### Table of maximum atomic spin moment, formation energy and volume per atom for crystals of space group Ima2

We calculated maximum atomic spin moment, formation energy and volume per atom for 6 crystals of space group Ima2. The method was PBE. The program was VASP. The results are listed below. Unlike the other columns, the mean atomic mass needs no calculation. It is fixed by the formula.

<table>
<tr><th>crystal</th><th>max. spin moment of an atom (μB)</th><th>mean atomic mass (u)</th><th>formation energy (eV/atom)</th><th>volume per atom (Å³)</th></tr>
<tr><td>MnCrGe</td><td>2.7</td><td>60</td><td>0.02</td><td>13.49</td></tr>
<tr><td>Ta2VMn3Ga3</td><td>2.4</td><td>87</td><td>−0.12</td><td>14.50</td></tr>
<tr><td>TiMnGe</td><td>2.2</td><td>58</td><td>−0.49</td><td>14.31</td></tr>
<tr><td>VRuGe</td><td>1.3</td><td>75</td><td>−0.26</td><td>14.41</td></tr>
<tr><td>Na2SrV4</td><td>1.1</td><td>48</td><td>0.75</td><td>26.34</td></tr>
<tr><td>ZrTi2Co3P3</td><td>0.0</td><td>51</td><td>−1.07</td><td>12.87</td></tr>
</table>

Where the formation energy is higher, the volume per atom is usually larger too. Compare MnCrGe with VRuGe. The formation energy of MnCrGe, 0.02 eV/atom, is higher than the −0.26 eV/atom of VRuGe. The volume per atom of MnCrGe, 13.49 Å³, is smaller than the 14.41 Å³ of VRuGe. This goes against the tendency. For the 3 crystals that contain vanadium, the volume per atom averages 18.42 Å³. For all others it averages 13.56 Å³.